Using PBE in FLEUR, we computed the effective electron mass, band gap and effective hole mass of 10 crystals that contain bismuth. The table summarizes what came out. The mean atomic mass follows from the formula, so it does not depend on the method used. Band gaps calculated with PBE are usually smaller than measured ones.

| crystal | structure | electron mass (mₑ) | mean atomic mass (u) | band gap (eV) | hole mass (mₑ) |
|---|---|---|---|---|---|
| LaGa2BiO6 | R3 | 0.668 | 58 | 2.963 | 1.785 |
| ScGa2BiO6 | R3 | 0.714 | 49 | 2.710 | 2.377 |
| LaAl2BiO6 | R32 | 0.332 | 50 | 2.692 | 1.837 |
| LaSc2BiO6 | R32 | 0.512 | 53 | 1.885 | 3.687 |
| KLi6BiO6 | R-3m | 0.484 | 28 | 1.533 | 1.719 |
| LiBiO2 | R-3m | 0.375 | 62 | 1.180 | 1.251 |
| ScBiSeO2 | Cmcm | 0.548 | 73 | 0.951 | 0.485 |
| KBiO2 | R-3m | 0.352 | 70 | 0.934 | 2.169 |
| Sc2BiN3 | Immm | 0.714 | 57 | 0.511 | 0.213 |
| Sr6BiAsN2 | Fm-3m | 0.068 | 84 | 0.392 | 0.151 |

The table shows a positive tendency between effective hole mass and band gap. A larger effective hole mass mostly comes with a larger band gap. LaSc2BiO6 and LaGa2BiO6 go against this tendency. The effective hole mass of LaSc2BiO6 (3.687 mₑ) is larger than that of LaGa2BiO6 (1.785 mₑ), yet its band gap (1.885 eV) is smaller than the band gap of LaGa2BiO6 (2.963 eV). For the 3 crystals that contain lanthanum, the mean effective hole mass comes to 2.436 mₑ. For all others it comes to 1.195 mₑ. The effective hole mass spans a range from 0.151 mₑ for Sr6BiAsN2 up to 3.687 mₑ for LaSc2BiO6.